**Computed band gap and minimum optical phonon frequency for crystals of space group P4mm**

The table lists the band gap and minimum optical phonon frequency of 9 crystals of space group P4mm. All values were calculated with optB88-vdW in CP2K.

```
crystal    band gap (eV)  min. optical phonon at Γ (cm⁻¹)
Cd4TeSeS2            0.0                            23.89
CsRbICl              4.0                            16.76
CsKHCl               2.9                            33.41
GeSnO2               1.1                           -58.25
CaSnO2               1.5                           148.43
TiAlIrRu             0.0                           133.85
ZnGeS2               0.0                           -75.48
SrSnO2               1.3                           135.38
BaTiO3               1.7                          -144.47
```

Across the table, the minimum optical phonon frequency does not predict the band gap in any clear way.

Negative values in the table denote imaginary phonon frequencies. An imaginary frequency shows that the structure is not stable in this form.